# Lattice parameter a and density of crystals of the Cu3Au type

For 14 crystals of the Cu3Au type, the table gives the lattice parameter a and density. These are calculated values, obtained with PBEsol in Quantum ESPRESSO 7.5. We include the mean atomic mass for reference. It comes from the chemical formula, not from the calculations.

| crystal | a (Å) | mean atomic mass (u) | density (g/cm³) |
|---|---|---|---|
| Ca3La | 5.40 | 64.8 | 2.73 |
| TaGa3 | 3.97 | 97.5 | 10.33 |
| PtMo3 | 3.92 | 120.7 | 13.30 |
| Cr3Ge | 3.62 | 57.2 | 8.02 |
| RhRu3 | 3.77 | 101.5 | 12.60 |
| CuIr3 | 3.79 | 160.1 | 19.59 |
| Ag3Bi | 4.28 | 133.1 | 11.26 |
| ZnCd3 | 4.25 | 100.7 | 8.72 |
| AgPb3 | 4.73 | 182.4 | 11.45 |
| AuRh3 | 3.86 | 126.4 | 14.61 |
| Ca3Li | 5.25 | 31.8 | 1.46 |
| La3Sc | 5.01 | 115.4 | 6.09 |
| SrPb3 | 4.94 | 177.3 | 9.77 |
| CaBi3 | 4.92 | 166.8 | 9.32 |

On the whole, the density is lower where the lattice parameter a is larger, although this is a tendency and not a strict rule. One exception: AgPb3 has a larger lattice parameter a than Cr3Ge (4.73 Å against 3.62 Å), while its density is higher (11.45 g/cm³ against 8.02 g/cm³). The lattice parameter a is largest for Ca3La, at 5.40 Å, and smallest for Cr3Ge, at 3.62 Å. The mean lattice parameter a is 5.19 Å for the 3 crystals that contain calcium and 4.19 Å for all the others.